This entry collects defect formation energy and outward shift of the neighbours of 6 point defects in crystals that contain cadmium, each obtained with PBEsol in VASP 6.6.1.

| crystal | crystal structure | defect | defect formation energy (eV) | mean outward shift of neighbours (Å) |
|---|---|---|---|---|
| Cd2SeS | P3m1 | Cd vacancy (next to 4 S), cell of 31 atoms | 3.8 | -0.07 |
| Cd5Sn | R32 | Cd vacancy (next to 9 Cd and 3 Sn), cell of 23 atoms | 0.1 | -0.06 |
| CdSnO3 | C2/m | Sn-on-Cd antisite, cell of 30 atoms | -0.3 | -0.05 |
| Cd3HgSe4 | P-43m | Cd-on-Hg antisite, cell of 32 atoms | -0.7 | -0.02 |
| CdPd5As | P4/mmm | Cd-on-As antisite, cell of 28 atoms | 2.6 | 0.12 |
| MgZn2Cd2S5 | R3m | Cd-on-Zn antisite (site 1 of 2), cell of 30 atoms | 0.3 | 0.15 |

Among these crystals, the largest outward shift of the neighbours belongs to the Cd-on-Zn antisite in MgZn2Cd2S5 and the smallest outward shift of the neighbours to the Cd vacancy in Cd2SeS. No clear link between outward shift of the neighbours and defect formation energy appears among these crystals.

The energies refer to neutral defects and to atoms taken from or returned to the pure elements.